Calculated maximum atomic spin moment and formation energy for crystals of space group R-3m that contain nitrogen

Here you find 7 crystals of space group R-3m that contain nitrogen, each with its maximum atomic spin moment and formation energy. These numbers come from PBE calculations run in VASP 6.6.1.

| crystal | max. spin moment of an atom (μB) | formation energy (eV/atom) |
|---|---|---|
| Zr3CrN4 | 2.136 | −1.4087 |
| Cr4MoN5 | 2.601 | −0.3316 |
| GdInN2 | 6.754 | −0.6584 |
| ZrCr4N5 | 2.608 | −0.6153 |
| Cr3GeN | 1.211 | −0.2300 |
| TiCr3N | 0.867 | −0.2708 |
| Ni4N | 0.658 | 0.2919 |

Looking at the formation energy column, the values range from −1.4087 eV/atom for Zr3CrN4 up to 0.2919 eV/atom for Ni4N. The maximum atomic spin moment and the formation energy tend to move in opposite directions: where the maximum atomic spin moment is larger, the formation energy is usually lower. This does not hold for ZrCr4N5 and Zr3CrN4. The maximum atomic spin moment of ZrCr4N5 is larger (2.608 μB against 2.136 μB), but its formation energy of −0.6153 eV/atom is higher than the −1.4087 eV/atom of Zr3CrN4.